The table below lists the work function, density of states near the Fermi level and surface energy of 9 films that contain germanium, which we calculate with PBEsol in Quantum ESPRESSO.

| crystal | crystal structure | film | work function (eV) | DOS within 0.2 eV of the Fermi level (states/eV per atom) | surface energy (J/m²) |
|---|---|---|---|---|---|
| TiNbGe4(110) | F222 | 8.6 Å | 4.15 | 0.675 | 2.008 |
| LaScGe(100) | I4/mmm | 6.5 Å | 3.26 | 1.571 | 1.270 |
| BaGe3(10-11) | P6_3/mmc | 11.5 Å | 3.63 | 0.250 | 0.494 |
| CdGeP2(11-20) | R3m | 6.0 Å | 5.21 | 0.348 | 0.522 |
| ScVSi2Ge2(010) | Amm2 | 7.3 Å | 4.47 | 0.787 | 1.616 |
| NiRuSiGe(001) | P2_1 | 4.6 Å | 4.58 | 0.419 | 1.943 |
| GeSb2Se4(11-20) | R-3m | 9.7 Å | 4.89 | 0.300 | 0.191 |
| TiNiGe2(100) | Pmn2_1 | 7.7 Å | 4.36 | 0.613 | 1.312 |
| BeGeAs2(11-20) | R3m | 5.7 Å | 5.34 | 0.278 | 0.854 |

TiNbGe4(110) has the highest surface energy in the table, 2.008 J/m², and GeSb2Se4(11-20) has the lowest, 0.191 J/m². On the whole, the density of states near the Fermi level rises with the surface energy, with some exceptions. Compared with LaScGe(100), NiRuSiGe(001) has a higher surface energy, 1.943 J/m² against 1.270 J/m², but a density of states near the Fermi level that is lower, 0.419 states/eV per atom against 1.571 states/eV per atom.